Crystals that contain nitrogen and their elastic constant C44, longitudinal speed of sound, density and elastic constant C13

Each row is one of 9 crystals that contain nitrogen, and the columns give its elastic constant C44, longitudinal speed of sound, density and elastic constant C13 as calculated with MACE-MPA-0 using MACE.

| crystal | structure | C44 (GPa) | longitudinal speed of sound (km/s) | density (g/cm³) | C13 (GPa) |
|---|---|---|---|---|---|
| ZrHfMo2N4 | P4/mmm | 52.8 | 6.4 | 9.576 | 151.8 |
| ZrHf7N8 | P-6m2 | 125.7 | 6.0 | 12.841 | 147.3 |
| TiCrMoN3 | P3m1 | 77.7 | 6.8 | 6.998 | 194.8 |
| ZrVN2 | P-6m2 | 93.7 | 7.4 | 6.818 | 126.3 |
| Ti3Si3N8 | P-6 | 42.7 | 7.3 | 3.332 | 76.2 |
| GaAlN2 | R-3m | 103.1 | 8.3 | 5.689 | 82.8 |
| Ga2In3N5 | R-3m | 87.8 | 6.1 | 7.878 | 96.8 |
| Ta5Cr5N12 | P321 | 34.0 | 5.1 | 9.966 | 84.0 |
| LuInN2 | P4/mmm | 113.3 | 5.8 | 10.122 | 99.6 |

GaAlN2 has the highest longitudinal speed of sound, 8.3 km/s, and Ta5Cr5N12 the lowest, 5.1 km/s. Crystals with a higher longitudinal speed of sound mostly have a lower density. One pair that goes against it is ZrHf7N8 (longitudinal speed of sound 6.0 km/s, density 12.841 g/cm³) and Ta5Cr5N12 (longitudinal speed of sound 5.1 km/s, density 9.966 g/cm³). ZrHf7N8 has the higher longitudinal speed of sound, yet its density is higher. ZrHf7N8 and Ga2In3N5 have nearly the same longitudinal speed of sound (6.0 km/s and 6.1 km/s), but their density differs clearly: 12.841 g/cm³ against 7.878 g/cm³.